Computed defect formation energy and maximum shift of a host atom, oxygen interstitials

Calculated defect formation energy and maximum shift of a host atom for 10 oxygen interstitials are tabulated here. Method: SevenNet-0, program: SevenNet.

```
crystal    crystal structure                                                                     defect  defect formation energy (eV)  max. shift of a host atom (Å)
Sc2TiSiO7                 Cm                                           O interstitial, cell of 34 atoms                         1.081                            0.9
SiGeO4                  Cmmm                                           O interstitial, cell of 25 atoms                         2.717                            0.7
Sc2AlInO6                 R3                                           O interstitial, cell of 41 atoms                         1.942                            0.7
HfTiO4                  P2_1                                           O interstitial, cell of 25 atoms                         1.818                            0.6
ZnS                      R3m                                           O interstitial, cell of 25 atoms                         0.208                            0.5
TaC                   I4/mmm  O interstitial, −1.6% biaxial strain in the (001) plane, cell of 33 atoms                         0.969                            0.3
ScIn3             Cu3Au type                                           O interstitial, cell of 33 atoms                        -3.098                            0.3
Nb5Sb4                  I4/m                                           O interstitial, cell of 28 atoms                        -3.493                            0.3
TiPd3             Cu3Au type                                           O interstitial, cell of 33 atoms                        -0.554                            0.2
Ta4C3                    R3m                                           O interstitial, cell of 29 atoms                        -2.358                            0.1
```

Of all entries, the O interstitial in SiGeO4 has the highest defect formation energy at 2.717 eV, while the O interstitial in Nb5Sb4 has the lowest at -3.493 eV. As a rule, though not without exceptions, a crystal with a higher defect formation energy also has a larger maximum shift of a host atom.

Not every pair follows this. For the O interstitial in TiPd3 the defect formation energy is -0.554 eV, for the O interstitial in ScIn3 it is -3.098 eV, yet the maximum shift of a host atom of the O interstitial in TiPd3, at 0.2 Å, is smaller than the 0.3 Å of the O interstitial in ScIn3. Crystals that contain oxygen, 4 in all, show a mean defect formation energy of 1.889 eV. For the others the mean is -1.388 eV. Neutral defects only, with the pure elements as the source and sink of atoms.